Worked example: net spin moment per atom and density of states near the Fermi level of crystals of three elements

Using SIESTA at the BLYP level, we computed the net spin moment per atom and density of states near the Fermi level of 8 crystals of three elements. The table collects these results. Each crystal structure was first relaxed with PBEsol, and the calculations started from these geometries.

| crystal | net moment per atom (μB) | DOS within 0.2 eV of the Fermi level (states/eV per atom) |
|---|---|---|
| NiPtRh6 (P-6m2) | 0.3 | 1.7 |
| VNiPd (P4/nmm) | 0.3 | 1.0 |
| CoNiRu2 (P3m1) | 0.4 | 1.2 |
| Co3Cu3Pt2 (P-4m2) | 0.7 | 1.1 |
| Fe6NiPt (P-6m2) | 0.8 | 1.5 |
| MnNi2Sn (Heusler) | 1.0 | 0.7 |
| FeNi2Pt (Imma) | 1.2 | 0.8 |
| Fe2CoPd5 (P4/mmm) | 1.2 | 0.7 |

If we take only the 3 crystals that contain iron, we find a mean net spin moment per atom of 1.1 μB, compared with 0.5 μB for all others. Compare the net spin moment per atom with the density of states near the Fermi level: where the first is larger, the second is usually lower. Fe6NiPt and VNiPd go against this. The net spin moment per atom is larger for Fe6NiPt (0.8 μB) than for VNiPd (0.3 μB), whereas the density of states near the Fermi level of Fe6NiPt, 1.5 states/eV per atom, is higher than that of VNiPd, 1.0 states/eV per atom.